Using the unnamed code, I obtained the volume per atom, lattice parameter b and lattice parameter c of 7 crystals of space group P2/c at the r2SCAN+D3(BJ)-ATM level. These calculated values are listed in the table.

\begin{tabular}{lrrr}
\hline
crystal & volume per atom (Å³) & b (Å) & c (Å) \\
\hline
NbGaO4 & 10.55 & 5.5630 & 4.9422 \\
ZrSiO4 & 11.14 & 5.3528 & 5.3170 \\
ScTaO4 & 11.58 & 5.6750 & 5.1010 \\
YTaO4 & 12.18 & 5.4382 & 5.2967 \\
ZrGeO4 & 12.22 & 5.4543 & 5.6180 \\
LaTaO4 & 13.72 & 5.7002 & 5.4716 \\
ZrHfO4 & 14.12 & 5.6562 & 6.0036 \\
\hline
\end{tabular}

The volume per atom ranges from 10.55 Å³ for NbGaO4 to 14.12 Å³ for ZrHfO4. The lattice parameter c and the volume per atom broadly go together in this table. A larger lattice parameter c usually comes with a larger volume per atom. The trend breaks down for ZrSiO4 relative to ScTaO4. Its lattice parameter c is larger, at 5.3170 Å against 5.1010 Å, but its volume per atom is smaller, at 11.14 Å³ against 11.58 Å³. In the series ScTaO4 11.58 Å³, YTaO4 12.18 Å³, LaTaO4 13.72 Å³, where only one element changes down a group, the volume per atom rises at every step.